Below are band gap, electron affinity and ionisation energy for 9 films with (111) faces. These are calculated values, obtained with HSE06@PBE in GPAW. The crystal structures were relaxed beforehand with PBEsol.

```
crystal        crystal structure                     film  band gap (eV)  electron affinity (eV)  ionisation energy (eV)
C(111)                   diamond         10.3 Å, H-capped          3.470                     0.7                    4.17
Na2O(111)                      –  13 Å, Na at the surface          3.037                     1.3                    4.35
Mg2OsH6(111)               Fm-3m                   11.5 Å          4.561                     1.4                    5.96
Li2Te(111)          antifluorite                   11.2 Å          3.489                     1.5                    4.97
SnF2(111)               fluorite                    6.7 Å          4.762                     1.5                    6.26
Na2Te(111)          antifluorite                    8.4 Å          2.916                     1.7                    4.65
PbF2(111)               fluorite                    3.4 Å          4.896                     3.0                    7.85
Si(111)                  diamond         18.8 Å, H-capped          1.444                     3.6                    5.04
Cs2SnBr6(111)              Fm-3m                   18.7 Å          2.528                     4.5                    7.07
```

For Cs2SnBr6(111) the electron affinity is 4.5 eV, the largest value here. For C(111) it is 0.7 eV, the smallest value. Where the electron affinity is larger, the ionisation energy is mostly higher too. An exception: Na2Te(111) has a larger electron affinity than Mg2OsH6(111) (1.7 eV against 1.4 eV), yet its ionisation energy of 4.65 eV is lower than the 5.96 eV of Mg2OsH6(111).